# Calculated shear modulus and elastic constant C12 for crystals of space group R3m

Below are shear modulus and elastic constant C12 of 10 crystals of space group R3m. All values come from PET-OMat-S calculations in UPET.

```
crystal	shear modulus (GPa)	C12 (GPa)
Cd6HgTe7	12.7	25.46
ZnCd3Se3S	18.4	36.96
HfTi3CN3	160.1	147.38
Ga3In2Sb5	21.4	26.18
Ga5As4P	39.8	36.42
Si3Ge2Sn5	24.6	25.85
GeTe	19.5	20.02
Fe2CoNi2Pt3	81.8	149.54
Al4GaN5	120.6	105.42
GaIn4As3P2	28.5	34.59
```

The highest elastic constant C12 is found for Fe2CoNi2Pt3 and the lowest elastic constant C12 for GeTe, at 149.54 GPa and 20.02 GPa. In most cases, the elastic constant C12 increases as the shear modulus does. Si3Ge2Sn5 departs from this. Its shear modulus is higher than that of ZnCd3Se3S (24.6 GPa against 18.4 GPa), yet its elastic constant C12 is lower (25.85 GPa against 36.96 GPa).